**Films with (11-20) faces that contain carbon: work function, density of states near the Fermi level and surface energy**

The work function, density of states near the Fermi level and surface energy of 13 films with (11-20) faces that contain carbon fill the table below. None of these numbers is measured. Quantum ESPRESSO computes them all with PBEsol.

```json
[
  {"crystal": "NbVC(11-20)", "crystal structure": "P3m1", "film": "6.0 Å", "work function (eV)": 3.47, "DOS within 0.2 eV of the Fermi level (states/eV per atom)": 0.961, "surface energy (J/m²)": 3.431},
  {"crystal": "Zr2SeC(11-20)", "crystal structure": "R-3m", "film": "3.5 Å", "work function (eV)": 3.36, "DOS within 0.2 eV of the Fermi level (states/eV per atom)": 0.821, "surface energy (J/m²)": 1.687},
  {"crystal": "MoC(11-20)", "crystal structure": "WC type", "film": "4.3 Å", "work function (eV)": 4.30, "DOS within 0.2 eV of the Fermi level (states/eV per atom)": 0.663, "surface energy (J/m²)": 3.790},
  {"crystal": "TaC(11-20)", "crystal structure": "WC type", "film": "9.1 Å", "work function (eV)": 4.17, "DOS within 0.2 eV of the Fermi level (states/eV per atom)": 0.551, "surface energy (J/m²)": 2.868},
  {"crystal": "ZrWC2(11-20)", "crystal structure": "P-6m2", "film": "9.3 Å", "work function (eV)": 3.89, "DOS within 0.2 eV of the Fermi level (states/eV per atom)": 0.539, "surface energy (J/m²)": 3.591},
  {"crystal": "Ti2CO(11-20)", "crystal structure": "R-3m", "film": "4.5 Å", "work function (eV)": 3.45, "DOS within 0.2 eV of the Fermi level (states/eV per atom)": 0.472, "surface energy (J/m²)": 2.965},
  {"crystal": "Ti4CN3(11-20)", "crystal structure": "R-3m", "film": "4.5 Å", "work function (eV)": 3.61, "DOS within 0.2 eV of the Fermi level (states/eV per atom)": 0.428, "surface energy (J/m²)": 3.378},
  {"crystal": "SnC(11-20)", "crystal structure": "P3m1", "film": "5.3 Å", "work function (eV)": 4.38, "DOS within 0.2 eV of the Fermi level (states/eV per atom)": 0.419, "surface energy (J/m²)": 1.002},
  {"crystal": "ZnAl3C3(11-20)", "crystal structure": "R3m", "film": "8.4 Å", "work function (eV)": 4.91, "DOS within 0.2 eV of the Fermi level (states/eV per atom)": 0.391, "surface energy (J/m²)": 1.895},
  {"crystal": "Ti3WC4(11-20)", "crystal structure": "R-3m", "film": "7.6 Å", "work function (eV)": 4.10, "DOS within 0.2 eV of the Fermi level (states/eV per atom)": 0.366, "surface energy (J/m²)": 3.642},
  {"crystal": "Si3C(11-20)", "crystal structure": "R3m", "film": "6.6 Å", "work function (eV)": 4.81, "DOS within 0.2 eV of the Fermi level (states/eV per atom)": 0.333, "surface energy (J/m²)": 1.132},
  {"crystal": "Si7C(11-20)", "crystal structure": "R3m", "film": "5.5 Å", "work function (eV)": 5.02, "DOS within 0.2 eV of the Fermi level (states/eV per atom)": 0.234, "surface energy (J/m²)": 1.070},
  {"crystal": "Si2C(11-20)", "crystal structure": "P3m1", "film": "9.6 Å", "work function (eV)": 4.42, "DOS within 0.2 eV of the Fermi level (states/eV per atom)": 0.227, "surface energy (J/m²)": 1.407}
]
```

No crystal here has a density of states near the Fermi level above that of NbVC(11-20), 0.961 states/eV per atom, and none falls below that of Si2C(11-20), 0.227 states/eV per atom. Sort the crystals by density of states near the Fermi level, and their work functions mostly run the other way.

With a density of states near the Fermi level of 0.663 states/eV per atom, MoC(11-20) outranks Ti4CN3(11-20) at 0.428 states/eV per atom. Its work function, however, comes out larger: 4.30 eV for MoC(11-20) against 3.61 eV for Ti4CN3(11-20). Among the crystals, 3 contain silicon. Their mean density of states near the Fermi level is 0.265 states/eV per atom, against 0.561 states/eV per atom for all the others.